# Films with (001) faces: electron affinity, ionisation energy, surface energy and minimum direct gap

The table covers 9 films with (001) faces. For each one it lists the electron affinity, ionisation energy, surface energy and minimum direct gap, as calculated in GPAW 26.7.0 with PBEsol.

```
crystal	crystal structure	film	electron affinity (eV)	ionisation energy (eV)	surface energy (J/m²)	minimum direct gap (eV)
SnSO(001)	P2_13	8.6 Å	5.339	6.0	0.7	0.676
BaZrS3(001)	Pnma	13.9 Å	4.807	5.7	0.6	0.943
Ta3N5(001)	Cmcm	15.4 Å	3.606	4.8	1.9	1.322
TiCu4S4(001)	I-42m	20.9 Å	4.696	5.6	0.3	1.449
KSbO2(001)	C2/c	9.2 Å	2.531	4.5	0.3	1.976
ZnSiO3(001)	C2/m	11.0 Å	4.755	7.6	0.8	2.881
WPbO4(001)	I4_1/a	11.9 Å	4.202	7.1	0.3	2.946
CsReO4(001)	I4_1/amd	14.7 Å	3.163	7.4	0.1	4.292
NaBH4(001)	P4_2/nmc	5.8 Å	0.908	6.7	0.1	5.829
```

In most cases, going to a crystal with a larger electron affinity brings a smaller minimum direct gap. ZnSiO3(001) and Ta3N5(001) run against this: ZnSiO3(001) has the larger electron affinity (4.755 eV against 3.606 eV), yet its minimum direct gap is larger (2.881 eV against 1.322 eV). If we split the table, the 3 crystals that contain sulfur average 1.023 eV in minimum direct gap, and the rest average 3.208 eV. Of all the crystals listed, NaBH4(001) has the largest minimum direct gap (5.829 eV) and SnSO(001) the smallest (0.676 eV).